## Overview of work function and density of states near the Fermi level in films with (001) faces

For 12 films with (001) faces, the work function and density of states near the Fermi level were calculated with PBEsol using VASP 6.6.1, and the results are given below.

\begin{tabular}{lrrrr}
\hline
crystal & crystal structure & film & work function (eV) & DOS within 0.2 eV of the Fermi level (states/eV per atom) \\
\hline
ZrHfN2(001) & I4\_1/amd & 9.0 Å & 2.2 & 0.39 \\
Ti2VN3(001) & I4/mmm & 18.8 Å & 3.2 & 0.52 \\
ZrHfSi2(001) & – & 12 Å, Zr at the surface & 3.2 & 0.60 \\
HfTi2N3(001) & Immm & 18.3 Å & 3.3 & 0.39 \\
TiB(001) & Pnma & 6.8 Å & 3.7 & 0.80 \\
MgAl2Cu(001) & Cmcm & 7.1 Å & 4.0 & 0.51 \\
Mg2AgHg3(001) & – & 14 Å, Ag at the surface & 4.1 & 0.39 \\
Ti4ZnAs4Se(001) & I4/mmm & 7.6 Å & 4.2 & 0.95 \\
Co4Ni(001) & Immm & 6.1 Å & 4.6 & 1.13 \\
RuWMo(001) & – & 13 Å, Ru at the surface & 4.7 & 1.16 \\
Ni3Pt2(001) & C2/m & 12.4 Å & 4.9 & 1.54 \\
Pt(001) & fcc & 17.6 Å & 5.8 & 1.86 \\
\hline
\end{tabular}

A mean density of states near the Fermi level of 0.43 states/eV per atom holds for the 3 crystals that contain nitrogen, and a mean of 0.99 states/eV per atom for all others. Where the work function is larger, the density of states near the Fermi level is usually higher too. The tendency does not hold for Mg2AgHg3(001) and ZrHfSi2(001). With 4.1 eV against 3.2 eV, Mg2AgHg3(001) leads in work function, while its density of states near the Fermi level of 0.39 states/eV per atom is lower than the 0.60 states/eV per atom of ZrHfSi2(001).